Calculated densities of states near the Fermi level for crystals of space group Fmm2

Here are calculated values for 9 crystals of space group Fmm2, covering densities of states near the Fermi level, obtained with PBE using VASP 6.6.1. The geometries used here come from an earlier relaxation with PBEsol. Unlike the other columns, the mean atomic mass is simply worked out from the formula.

| crystal | DOS within 0.2 eV of the Fermi level (states/eV per atom) | mean atomic mass (u) |
|---|---|---|
| W3Si4Ge2 | 0.1 | 89.90 |
| Al4P2TeSe | 0.3 | 47.06 |
| Al3Cu2Rh | 0.4 | 51.82 |
| Al3Cu2Ir | 0.4 | 66.71 |
| Al3InPd2 | 0.4 | 68.10 |
| Al3NiCu2 | 0.4 | 44.46 |
| Al3CoCu2 | 0.5 | 44.50 |
| Fe3NiB2 | 0.7 | 41.31 |
| Ni3IrRu4 | 1.3 | 96.57 |

Sorting by mean atomic mass tells little about the density of states near the Fermi level here, as the two do not appear to be related. Ni3IrRu4 has the highest density of states near the Fermi level in the table at 1.3 states/eV per atom, while W3Si4Ge2 has the lowest at 0.1 states/eV per atom. Averaged over the 3 entries that contain nickel, the density of states near the Fermi level is 0.8 states/eV per atom, while the remaining crystals average 0.4 states/eV per atom.